Calculated band gap and density of crystals that contain magnesium

This brief covers 15 crystals that contain magnesium. Their band gap and density, as listed in the table, were calculated with PBEsol in VASP. The mean atomic mass column follows from the formulas and is not an outcome of the calculations. Calculations of this kind do not establish whether all of these crystals can be made, and some of them exist only on paper.

```
crystal	band gap (eV)	density (g/cm³)	mean atomic mass (u)
LiMg (P-6m2)	0.0	1.213	16
Mg3Al (P6_3/mmc)	0.0	2.018	25
MgAl (Fd-3m)	0.0	2.236	26
Mg2SeS (Pmn2_1)	2.7	2.734	40
Mg2AsP7 (P1)	0.3	2.858	34
Mg2NiH4 (Cmmm)	0.0	2.940	16
Mg3Be2O5 (Imm2)	4.1	2.978	17
MgGaB2C2 (Pmm2)	0.0	3.637	23
MgNbO3 (cubic perovskite)	0.0	4.429	33
Mg2GaCuTe4 (I-42m)	0.9	4.791	87
Mg2ZnHgS4 (P4mm)	0.0	5.102	55
MgAgF3 (cubic perovskite)	1.9	5.264	38
LuMg (WC type)	0.0	6.447	100
Mg2NbBiN4 (I-4m2)	0.0	7.069	51
Lu2MgSnO6 (P4/mmm)	2.2	8.304	59
```

- Among the crystals listed, Lu2MgSnO6 has the highest density (8.304 g/cm³) and LiMg the lowest (1.213 g/cm³).
- A higher mean atomic mass is, for the most part, accompanied by a higher density.
- The tendency does not hold for Mg2SeS compared with MgGaB2C2. Although the mean atomic mass of Mg2SeS is higher, 40 u as opposed to 23 u, its density of 2.734 g/cm³ is lower than the 3.637 g/cm³ of MgGaB2C2.
- Density is the mean atomic mass divided by the volume per atom. For Mg2SeS, the heavier atoms are outweighed by a larger volume per atom, 24.2 Å³ compared with 10.6 Å³ for MgGaB2C2, and Mg2SeS is therefore the less dense crystal.